### Overview of the calculated band gap and effective hole mass of crystals that contain aluminium

Calculations with rSCAN in VASP were carried out for 6 crystals that contain aluminium. The resulting band gap and effective hole mass are summarized in the table. The crystal structures had previously been relaxed with LDA.

\begin{tabular}{lrrr}
\hline
crystal & structure & band gap (eV) & hole mass (mₑ) \\
\hline
Li5AlTeN2 & P4/mmm & 0.81 & 0.60 \\
Y2Al3GaN6 & P3m1 & 1.00 & 0.60 \\
Al3In2As5 & R3m & 1.21 & 0.22 \\
Sc2Al3GaN6 & P3m1 & 1.44 & 0.70 \\
Al3Ga2As5 & R3m & 1.63 & 0.21 \\
La2ScAlO6 & P4/mmm & 3.41 & 0.75 \\
\hline
\end{tabular}

Values of the effective hole mass range from 0.21 mₑ for Al3Ga2As5 to 0.75 mₑ for La2ScAlO6. For the crystals considered here, band gap and effective hole mass vary largely independently of each other. For the remaining crystals the mean effective hole mass is 0.39 mₑ, whereas for the 3 crystals that contain nitrogen it is 0.63 mₑ. Calculations of this kind do not show whether all of these crystals can be made, and some of them exist only on paper.